## Calculated values of degree of spin polarisation near the Fermi level and mean nearest-neighbour distance for crystals that contain nickel

Calculations with r2SCAN in the unnamed plane-wave code were made for 8 crystals that contain nickel, and the degree of spin polarisation near the Fermi level and mean nearest-neighbour distance obtained from them are listed below.

| crystal | structure | degree of spin polarisation (%) | mean nearest-neighbour distance (Å) |
|---|---|---|---|
| HoNiSb | half-Heusler | 89.0 | 2.742 |
| CoNiSn2 | Pmma | 22.8 | 2.536 |
| NiCu2SnS4 | I-4 | 68.3 | 2.280 |
| Ni2AgIr3 | P3m1 | 12.7 | 2.574 |
| MnNi2P | Heusler | 11.0 | 2.449 |
| CoNi4Pd2Pt | P4mm | 61.7 | 2.489 |
| NiMoO3 | R-3 | 76.6 | 1.962 |
| Zr2CoNi2RuSi4 | C222 | 2.9 | 2.385 |

The largest mean nearest-neighbour distance in the table was that of HoNiSb, 2.742 Å, and the smallest was that of NiMoO3, 1.962 Å. The values of the degree of spin polarisation near the Fermi level were scattered without a clear pattern when set against the mean nearest-neighbour distance.

These calculations said nothing about whether all the crystals could actually be made, and several existed only on paper.